Summary of elastic constant C33 and Grüneisen parameter for crystals of space group I-4m2

The following table summarises elastic constant C33 and Grüneisen parameter for 10 crystals of space group I-4m2. The values were computed in UPET at the PET-OMAD-S level.

```
crystal     C33 (GPa)  Grüneisen parameter at 300 K
ZrNiRuSi2      307.96                         1.831
B3AsN2         518.84                         0.963
Zn2BeSe3        98.26                         0.839
Be2CdS3        134.55                         0.781
AlIn4P5         94.74                         0.634
GaIn2SbAs2      70.59                         0.607
Zn2HgSe2S       83.34                         0.605
Ga3SbP2         99.78                         0.532
AlIn4As5        76.24                         0.491
AlIn4Sb5        63.01                         0.141
```

On the whole, the elastic constant C33 is higher where the Grüneisen parameter is larger, although the tendency is not strict. The tendency does not hold for AlIn4P5 compared with Ga3SbP2. With Grüneisen parameter values of 0.634 and 0.532, their elastic constants C33 are 94.74 GPa and 99.78 GPa, so the elastic constant C33 of AlIn4P5 is lower. Each step down the group lowers the Grüneisen parameter, as the series AlIn4P5 0.634, AlIn4As5 0.491, AlIn4Sb5 0.141 shows. For ZrNiRuSi2, a Grüneisen parameter of 1.831 is obtained, the largest in the table. The smallest, 0.141, is obtained for AlIn4Sb5.